The 8 films with (10-11) faces in this table are compared by band gap and mean nearest-neighbour distance. The calculations used PBEsol and were run in the unnamed code.

```
crystal,crystal structure,film,band gap (eV),mean nearest-neighbour distance (Å)
Si6SeO11(10-11),–,"14 Å, Se at the surface",1.4,1.67
Ru(10-11),hcp,6.1 Å,0.0,2.55
Si6SO11(10-11),–,"14 Å, S at the surface",1.2,1.65
ThCd2(10-11),P6/mmm,15.9 Å,0.0,3.01
B(10-11),R-3m,4.0 Å,0.2,1.68
Ti(10-11),hcp,11.0 Å,0.0,2.78
HfCu2P2(10-11),P-3m1,8.6 Å,0.0,2.32
SiO2(10-11),–,"14 Å, O at the surface",2.2,1.60
```

There is a general tendency for the band gap to be smaller where the mean nearest-neighbour distance is larger. Compare Si6SeO11(10-11) (mean nearest-neighbour distance 1.67 Å, band gap 1.4 eV) with Si6SO11(10-11) (mean nearest-neighbour distance 1.65 Å, band gap 1.2 eV). The mean nearest-neighbour distance is larger for Si6SeO11(10-11), but the band gap is larger, contrary to the tendency. Si6SO11(10-11) and B(10-11) have nearly the same mean nearest-neighbour distance (1.65 Å and 1.68 Å) but clearly different band gaps (1.2 eV and 0.2 eV). The mean band gap is 1.6 eV for the 3 crystals that contain oxygen and 0.0 eV for all others.